Worked example: density of states near the Fermi level and substitution energy of point defects in crystals that contain platinum

The table below lists the density of states near the Fermi level and substitution energy of 9 point defects in crystals that contain platinum, all calculated with PBE in VASP.

| crystal | crystal structure | defect | DOS within 0.4 eV of the Fermi level (states/eV per atom) | substitution energy (eV) |
|---|---|---|---|---|
| PtIr7 | C2/m | Ga-doped, cell of 32 atoms | 1.027 | −0.81 |
| In2Pt | antifluorite | Al-doped, cell of 24 atoms | 0.430 | −0.33 |
| Au3Pt5 | I4/mmm | Pd-doped, cell of 32 atoms | 0.983 | −0.26 |
| Y2ZnPt | P4/mmm | Al-doped, cell of 32 atoms | 0.604 | −0.09 |
| Cu3Pt | Cu3Au type | Zn-doped, cell of 32 atoms | 0.341 | 0.07 |
| GaPt6Sn | P4/mmm | In-doped, cell of 32 atoms | 0.505 | 0.09 |
| BaPtP | P2_13 | Te-doped, cell of 24 atoms | 0.416 | 0.41 |
| GaHg2PtPb2 | R-3m | Ir-doped, cell of 24 atoms | 0.394 | 1.12 |
| InPt5As | P4/mmm | Hg-doped, cell of 28 atoms | 0.277 | 1.58 |

In most cases, the crystal with the higher density of states near the Fermi level has the lower substitution energy. Compare Al-doped Y2ZnPt with Al-doped In2Pt. Although Al-doped Y2ZnPt has the higher density of states near the Fermi level of the two (0.604 states/eV per atom against 0.430 states/eV per atom), its substitution energy of −0.09 eV is higher than the −0.33 eV of Al-doped In2Pt. Another case that goes against the trend involves Te-doped BaPtP and Zn-doped Cu3Pt. Although the density of states near the Fermi level of Te-doped BaPtP (0.416 states/eV per atom) is higher than that of Zn-doped Cu3Pt (0.341 states/eV per atom), the substitution energy of Te-doped BaPtP (0.41 eV) is higher than that of Zn-doped Cu3Pt (0.07 eV). Of the crystals in the table, Ga-doped PtIr7 has the highest density of states near the Fermi level, 1.027 states/eV per atom, and Hg-doped InPt5As has the lowest, 0.277 states/eV per atom.

The defects are neutral, and their energies are for atoms exchanged with the pure elements.